The table lists the substitution energy, distance to the site's neighbours and change in volume per atom of 13 mercury-doped crystals, all calculated with MACE-MPA-0 in MACE 0.3.16.

| crystal | crystal structure | defect | substitution energy (eV) | mean distance to neighbours (Å) | change in volume (%) |
|---|---|---|---|---|---|
| Al5Mo | R-3c | Hg-doped, cell of 48 atoms | 1.2 | 2.838 | 0.9 |
| InSb | zinc blende | Hg-doped, cell of 32 atoms | 0.4 | 2.838 | -0.1 |
| GaIn2SbAs2 | P3m1 | Hg-doped, cell of 36 atoms | 0.4 | 2.772 | 0.6 |
| AlGaSbAs | Pmm2 | Hg-doped, cell of 32 atoms | 0.9 | 2.729 | 1.3 |
| Ga2In2SbAs3 | R3m | Hg-doped, cell of 32 atoms | 0.7 | 2.678 | 1.2 |
| AlCuGeSe4 | I-4 | Hg-doped, cell of 35 atoms | 2.0 | 2.677 | 1.3 |
| GaCuSe2 | I-42d | Hg-doped, cell of 32 atoms | 0.7 | 2.676 | 2.5 |
| Al4As3P | Amm2 | Hg-doped, cell of 64 atoms | 1.7 | 2.629 | 1.0 |
| Cu2ZnSnS4 | I-4 | Hg-doped, cell of 32 atoms | 1.4 | 2.560 | 1.9 |
| Na2Be2O3 | P2_1/c | Hg-doped, cell of 28 atoms | 4.3 | 2.435 | 3.2 |
| Li2TaNbO6 | R3 | Hg-doped, cell of 40 atoms | 4.7 | 2.433 | 3.3 |
| La2AlGaO6 | R-3 | Hg-doped, cell of 40 atoms | 5.9 | 2.254 | 4.1 |
| ScAl2N3 | P6_3mc | Hg-doped, cell of 36 atoms | 6.1 | 2.218 | 0.5 |

Crystals with a larger distance to the site's neighbours mostly have a lower substitution energy. Hg-doped Al5Mo and Hg-doped Ga2In2SbAs3 break the tendency. The distance to the site's neighbours is larger for Hg-doped Al5Mo (2.838 Å, against 2.678 Å), while the substitution energy is higher for Hg-doped Al5Mo (1.2 eV, against 0.7 eV). The mean distance to the site's neighbours comes to 2.374 Å for the 3 crystals that contain oxygen, against 2.662 Å for the rest.

These are neutral defects. Their energies use the pure elements as the reservoir for exchanged atoms.